This table covers 20 crystals that contain zinc. Their band gap and effective hole mass come from r2SCAN calculations run in GPAW 26.7.0. Of the quantities shown, the mean atomic mass is the one set by the formula alone.

```
crystal	mean atomic mass (u)	band gap (eV)	hole mass (mₑ)
Zn2PHO5 (P-1)	26.97	4.02	3.079
Zn4Te3Se (P-43m)	90.41	1.62	0.237
MgZnO2 (Pmmn)	30.42	2.77	1.347
Zn4CdSeS4 (Cm)	58.11	2.09	0.392
Zn5HgS6 (P3m1)	59.99	1.43	0.605
Mg7ZnO8 (P2/m)	22.72	4.72	2.359
Zn3CdTe3Se (R3m)	96.29	1.35	0.241
Zn2Cd9HgS12 (Cm)	71.99	1.49	0.403
ZnO (zinc blende)	40.69	1.14	0.512
Zn3CdSeS3 (R3m)	60.46	1.99	0.408
MgZn7Se2S6 (P3m1)	52.02	2.16	0.454
MgZn6CdO8 (Pm)	41.06	1.16	0.724
Mg3Zn2BeCd2S8 (Cmm2)	43.37	2.94	0.613
ZnAg2GeTe4 (I-4)	108.02	0.41	0.128
ZnCd3Te2Se2 (Amm2)	101.97	0.92	0.218
Zn2TeSe (Pm)	84.33	1.51	0.255
ZnBeSe2 (R3m)	58.08	2.90	0.364
ZnCu2GeSe4 (I-4)	72.62	0.31	0.151
ZnHgSnTe3 (Cm)	127.91	0.89	0.553
ZnBe2F6 (C222)	21.93	6.65	3.883
```

Where the effective hole mass is larger, the mean atomic mass is usually lower. Compare ZnHgSnTe3 with ZnBeSe2: the effective hole mass is 0.553 mₑ against 0.364 mₑ, while the mean atomic mass is 127.91 u against 58.08 u, so ZnHgSnTe3 has the higher mean atomic mass despite the larger effective hole mass. The effective hole mass ranges from 0.128 mₑ for ZnAg2GeTe4 to 3.883 mₑ for ZnBe2F6.